Defect formation energy, maximum gap near the Fermi level and outward shift of the neighbours of nitrogen vacancies: calculated values

The table lists the defect formation energy, maximum gap near the Fermi level and outward shift of the neighbours of 8 nitrogen vacancies, as calculated with PBE in VASP.

```
crystal     crystal structure                                                                                        defect  defect formation energy (eV)  max. gap near the Fermi level (eV)  mean outward shift of neighbours (Å)
NaCNO                     R3m                                                                   N vacancy, cell of 31 atoms                           3.4                               4.188                                -0.400
AlN                         –                                                            N vacancy, sheet, cell of 31 atoms                           3.1                               2.792                                -0.055
Ga3InN4                  Amm2  N vacancy (next to 3 Ga and 1 In), −0.5% biaxial strain in the (010) plane, cell of 31 atoms                           2.3                               1.575                                -0.013
Al2Ga3InN6               P3m1                                                     N vacancy (site 1 of 6), cell of 35 atoms                           3.4                               1.077                                -0.039
ScInN2                   Pmmn                                           N vacancy (next to 4 In and 2 Sc), cell of 31 atoms                           2.0                               1.057                                -0.003
Ga5InN6                  P3m1                                                     N vacancy (site 2 of 6), cell of 35 atoms                           3.3                               0.836                                -0.032
Sc3Al4GaN8               R-3m                                           N vacancy (next to 3 Al and 3 Sc), cell of 31 atoms                           3.9                               0.760                                 0.051
Ga2InN3                  P3m1                                                     N vacancy (site 3 of 6), cell of 35 atoms                           2.5                               0.680                                -0.009
```

For the N vacancy in Sc3Al4GaN8 an outward shift of the neighbours of 0.051 Å was obtained, the largest in the set, and for the N vacancy in NaCNO one of -0.400 Å, the smallest. Crystals with a larger maximum gap near the Fermi level tend to have a smaller outward shift of the neighbours. This tendency is not followed by the N vacancy in Ga3InN4 and the N vacancy in Al2Ga3InN6. Although the N vacancy in Ga3InN4 has the larger maximum gap near the Fermi level (1.575 eV, compared with 1.077 eV for the N vacancy in Al2Ga3InN6), its outward shift of the neighbours of -0.013 Å is larger than the -0.039 Å of the N vacancy in Al2Ga3InN6. Among the crystals, 5 contain gallium. Their mean outward shift of the neighbours is -0.008 Å, against -0.153 Å for the remainder.

Neutral defects are considered throughout, with energies referred to the pure elements as the source and sink of the exchanged atoms.